For each of the 10 crystals of space group I4/mmm below, the elastic constant C11, minimum optical phonon frequency, volume per atom and density were calculated with MACE-MPA-0, using MACE 0.3.16.

```
crystal   C11 (GPa)  min. optical phonon at Γ (cm⁻¹)  volume per atom (Å³)  density (g/cm³)
Ir2Si2Ge      225.1                           −121.0                  15.9            10.71
TaNb6         232.4                             24.3                  18.3             9.58
Lu2CuO4       305.4                             41.8                  11.9             9.52
HfCr2CN2      315.4                            −81.2                  10.1             8.82
SrMnPbBi       51.3                             19.4                  30.1             7.70
La2As          93.7                             24.9                  28.6             6.82
As2SeO2       148.5                           −127.7                  14.8             5.85
KFe2Sb2        44.6                             72.3                  22.8             5.74
HfMn4Al8      273.9                             66.1                  14.4             5.45
Mg4MnO5       287.7                            123.7                  10.1             3.81
```

The elastic constant C11 and the volume per atom tend to move in opposite directions across the table. TaNb6 does not follow this pattern: its volume per atom is larger than that of As2SeO2 (18.3 Å³ against 14.8 Å³), yet its elastic constant C11 is higher (232.4 GPa against 148.5 GPa). The highest elastic constant C11 here belongs to HfCr2CN2 (315.4 GPa), and the lowest to KFe2Sb2 (44.6 GPa). In this table of phonon frequencies, negative entries represent imaginary frequencies and point to an instability of the structure in its present form.